For 8 crystals of space group R-3m, the maximum atomic spin moments were calculated with PBE+D3(BJ) using GPAW, and the results are collected in the table below. The mean atomic mass is derived from the formula alone and is included for reference.

| crystal | max. spin moment of an atom (μB) | mean atomic mass (u) |
|---|---|---|
| VMn3O8 | 2.9 | 29 |
| Mn3CrO8 | 2.8 | 29 |
| CrCo3O8 | 1.4 | 30 |
| NiCl2 | 1.5 | 43 |
| CuCl2 | 0.5 | 45 |
| NiBr2 | 1.4 | 73 |
| Mo2PTe2 | 0.3 | 96 |
| NiI2 | 1.3 | 104 |

Sorting the table by maximum atomic spin moment shows the mean atomic mass generally decreasing, with some exceptions. NiCl2 and CrCo3O8 go against this tendency. NiCl2 has the larger maximum atomic spin moment (1.5 μB against 1.4 μB), yet its mean atomic mass is higher (43 u against 30 u). In terms of maximum atomic spin moment, the extremes are VMn3O8 (2.9 μB) and Mo2PTe2 (0.3 μB).